# Calculated net spin moments per atom for crystals that contain iron

For 8 crystals that contain iron, the net spin moments per atom given here come from optB86b-vdW calculations run in VASP 6.6.1. Structures used here come from an earlier relaxation with PBEsol. Mean atomic masses are taken from the formulas, not from the calculations.

```
crystal   structure  net moment per atom (μB)  mean atomic mass (u)
GeFe2O4      spinel                      1.14                 35.47
Fe3NiB2        Fmm2                      0.97                 41.31
FeRu2Sn3       Imma                      0.50                102.35
FeNi3B2        Fmm2                      0.29                 42.26
FeSb3          Im-3                      0.25                105.28
MnFeRh2      P4/mmm                      0.00                 79.15
MnFeNi2        Pmmm                      0.00                 57.04
MnFePt2        Pmmm                      0.00                125.24
```

A higher mean atomic mass generally goes with a smaller net spin moment per atom across these crystals. FeRu2Sn3 and MnFeNi2 go against this tendency: FeRu2Sn3 has the higher mean atomic mass (102.35 u against 57.04 u), yet its net spin moment per atom is larger (0.50 μB against 0.00 μB). FeSb3 and MnFeRh2 likewise break the trend. The mean atomic mass of FeSb3 is higher, at 105.28 u compared with 79.15 u, whereas its net spin moment per atom is larger: 0.25 μB against 0.00 μB for MnFeRh2. For the 3 crystals that contain manganese, the mean net spin moment per atom comes to 0.00 μB, while the other crystals give 0.63 μB.